For 14 crystals that contain indium, the band gaps were calculated with r2SCAN, using VASP 6.6.1. The values are given in the table below. Prior to these calculations, all structures were relaxed with LDA. The mean atomic mass is determined by the formula alone and does not come from the calculations.

```
crystal	mean atomic mass (u)	band gap (eV)
Al2InN3 (Cm)	35	2.518
ScGa2InO6 (P-6m2)	40	2.557
Y2Sc2InN5 (C2/m)	45	1.089
Al2GaInP4 (Pm)	45	1.628
La2Sc2InN5 (C2/m)	55	0.694
GaIn2N3 (P-3m1)	57	1.153
ScIn5N6 (P31m)	59	1.113
In2Ni8Se (P4/mmm)	71	0.000
InCuPd (P3m1)	95	0.000
GaInSb2 (P3m1)	107	0.000
InPd3 (Cu3Au type)	109	0.000
In2CdTe4 (I-4)	122	1.385
In2AgAu (Cmmm)	134	0.000
InAuSb2 (R3m)	139	0.000
```

Crystals with a larger band gap mostly have a lower mean atomic mass. In2CdTe4 and La2Sc2InN5 run against this tendency. Although In2CdTe4 has the larger band gap (1.385 eV, compared with 0.694 eV for La2Sc2InN5), its mean atomic mass of 122 u is higher than the 55 u of La2Sc2InN5.